# Results for films with (11-20) faces that contain aluminium: surface energy and band gap

The following table gives the surface energy and band gap for 11 films with (11-20) faces that contain aluminium. The values are results of PBE calculations run in the unnamed plane-wave code.

| crystal | crystal structure | film | surface energy (J/m²) | band gap (eV) |
|---|---|---|---|---|
| Li5Al4(11-20) | P-3m1 | 4.5 Å | 0.7 | 0.0 |
| AlAg(11-20) | R-3m | 4.4 Å | 1.0 | 0.0 |
| Al4CuIr(11-20) | R-3m | 8.3 Å | 1.4 | 0.0 |
| Al4CoAg(11-20) | R-3m | 8.3 Å | 1.2 | 0.0 |
| Al4NiCu2(11-20) | R3m | 4.1 Å | 1.2 | 0.0 |
| HfAl(11-20) | WC type | 7.7 Å | 1.4 | 0.0 |
| Al4SiC2(11-20) | R-3m | 7.1 Å | 1.1 | 0.3 |
| Al2CS(11-20) | R3m | 10.4 Å | 1.1 | 0.9 |
| AlGa2In2As5(11-20) | R3m | 8.4 Å | 0.5 | 1.1 |
| Al2O3(11-20) | R-3c | 7.2 Å | 1.9 | 3.2 |
| YAlO3(11-20) | R-3c | 10.6 Å | 1.2 | 4.0 |

Of all crystals listed, Al2O3(11-20) shows the highest surface energy (1.9 J/m²). At the other end of the range stands AlGa2In2As5(11-20), with 0.5 J/m². Knowledge of the surface energy of a crystal in this table gives little indication of its band gap.